## A table of oxygen vacancies with their maximum atomic spin moment, gap between filled and empty levels and defect formation energy

The following table holds 7 oxygen vacancies. For each of them the maximum atomic spin moment, gap between filled and empty levels and defect formation energy were calculated with r2SCAN, and the program used was VASP.

```
crystal    crystal structure                                              defect  max. spin moment of an atom (μB)  gap between filled and empty levels (eV)  defect formation energy (eV)
LiRuBi2O6             P2_1/c           O vacancy (4-fold site), cell of 39 atoms                              1.87                                      0.00                         3.203
Zr3TiO8                 Immm           O vacancy (site 2 of 3), cell of 35 atoms                              0.39                                      0.00                         6.970
MgNiO2                  R-3m                         O vacancy, cell of 27 atoms                              1.64                                      0.00                         5.579
MgV2O6                  C2/m           O vacancy (3-fold site), cell of 26 atoms                              1.53                                      0.38                         4.466
MnHO2                 P2_1/c           O vacancy (3-fold site), cell of 31 atoms                              4.29                                      0.83                         3.849
MnWO4                   P2/c  O vacancy (next to 1 Mn and 2 W), cell of 23 atoms                              4.47                                      0.92                         5.410
MgMnTeO6                P312                         O vacancy, cell of 26 atoms                              3.04                                      1.07                         3.181
```

The mean gap between filled and empty levels is 0.94 eV for the 3 crystals that contain manganese and 0.10 eV for all the others. If we compare two crystals, the one with the larger gap between filled and empty levels will in most cases also have the larger maximum atomic spin moment. The O vacancy in MgV2O6 and the O vacancy in LiRuBi2O6 go against this. Although the O vacancy in MgV2O6 has the larger gap between filled and empty levels of the two (0.38 eV and 0.00 eV), its maximum atomic spin moment of 1.53 μB is smaller than the 1.87 μB of the O vacancy in LiRuBi2O6.